Runs with r2SCAN in GPAW 26.7.0 give the formation energies of 9 crystals of space group Pmm2 shown below. Unlike the other values, the mean atomic mass follows directly from the formula.

| crystal | formation energy (eV/atom) | mean atomic mass (u) |
|---|---|---|
| ZrTi2NbSi8 | -0.530 | 42.0 |
| ZrTi2TaSi8 | -0.494 | 49.4 |
| ZrTi2VSi8 | -0.488 | 38.5 |
| HfTi6TaSi8 | -0.470 | 54.5 |
| ZrHf2NbSi4 | -0.462 | 81.7 |
| TiAlCoCu | -0.155 | 49.3 |
| Ge7Pb | 0.085 | 89.5 |
| InNi3Au3Sn | 0.195 | 125.1 |
| GeSnPb3C3 | 1.039 | 106.1 |

The formation energy ranges from -0.530 eV/atom for ZrTi2NbSi8 to 1.039 eV/atom for GeSnPb3C3. A higher mean atomic mass mostly goes with a higher formation energy. Compare HfTi6TaSi8 with TiAlCoCu: the mean atomic mass of HfTi6TaSi8 is higher at 54.5 u (against 49.3 u), but its formation energy of -0.470 eV/atom is lower than the -0.155 eV/atom of TiAlCoCu.